# Computed values for crystals that contain aluminium: Debye temperature and Fermi velocity

Calculated Debye temperature and Fermi velocity are given for 6 crystals that contain aluminium. The calculations were done with PBE+D3(BJ) in CP2K 2026.2. The mean atomic mass was not calculated here. It is given by the chemical formula alone.

<table>
<tr><th>crystal</th><th>mean atomic mass (u)</th><th>elastic Debye temperature (K)</th><th>mean Fermi velocity (×10⁵ m/s)</th></tr>
<tr><td>LiAlAg2 (Heusler)</td><td>62</td><td>327.2</td><td>12.4</td></tr>
<tr><td>AlP (rock salt)</td><td>29</td><td>566.1</td><td>6.5</td></tr>
<tr><td>BaAlGe (P-6m2)</td><td>79</td><td>300.9</td><td>4.9</td></tr>
<tr><td>AlAs (NiAs type)</td><td>51</td><td>371.2</td><td>6.7</td></tr>
<tr><td>AlBSbAs (R3m)</td><td>59</td><td>413.0</td><td>4.1</td></tr>
<tr><td>BaAlSi (P-6m2)</td><td>64</td><td>353.8</td><td>4.9</td></tr>
</table>

A tendency is seen between mean atomic mass and Debye temperature. Where the mean atomic mass is higher, the Debye temperature is mostly lower. AlBSbAs is an exception. Its mean atomic mass is higher than that of AlAs (59 u against 51 u). Yet its Debye temperature, 413.0 K, is higher than that of AlAs, 371.2 K. At the top of the range in Debye temperature stands AlP, with 566.1 K. At the bottom stands BaAlGe, with 300.9 K.